# Computed values of density, Fermi velocity and mean nearest-neighbour distance for crystals that contain nitrogen

In the table that follows, 8 crystals that contain nitrogen are listed together with their density, Fermi velocity and mean nearest-neighbour distance, as calculated with r2SCAN+SOC in the unnamed plane-wave code.

| crystal | structure | density (g/cm³) | mean Fermi velocity (×10⁵ m/s) | mean nearest-neighbour distance (Å) |
|---|---|---|---|---|
| MoN | NiAs type | 9.084 | 3.473 | 2.17 |
| Hf2NbN | Cmmm | 11.752 | 3.869 | 2.20 |
| VN | rock salt | 6.260 | 4.365 | 2.05 |
| TaMoN2 | Pmm2 | 12.138 | 4.470 | 2.19 |
| NbN | NiAs type | 8.331 | 4.532 | 2.21 |
| Mg2InN | R-3m | 4.351 | 5.637 | 2.40 |
| InCu2N | R-3m | 7.875 | 5.740 | 2.25 |
| ZrTiCN | R3m | 6.115 | 6.771 | 2.21 |

The largest mean nearest-neighbour distance in the table is found for Mg2InN (2.40 Å), and the smallest mean nearest-neighbour distance for VN (2.05 Å). As a rule, though not without exceptions, the crystals with the higher Fermi velocities are also those with the larger mean nearest-neighbour distances. An exception is provided by ZrTiCN and Mg2InN. The Fermi velocity is higher for ZrTiCN, at 6.771 ×10⁵ m/s compared with 5.637 ×10⁵ m/s, yet the mean nearest-neighbour distance of ZrTiCN is smaller, at 2.21 Å compared with 2.40 Å.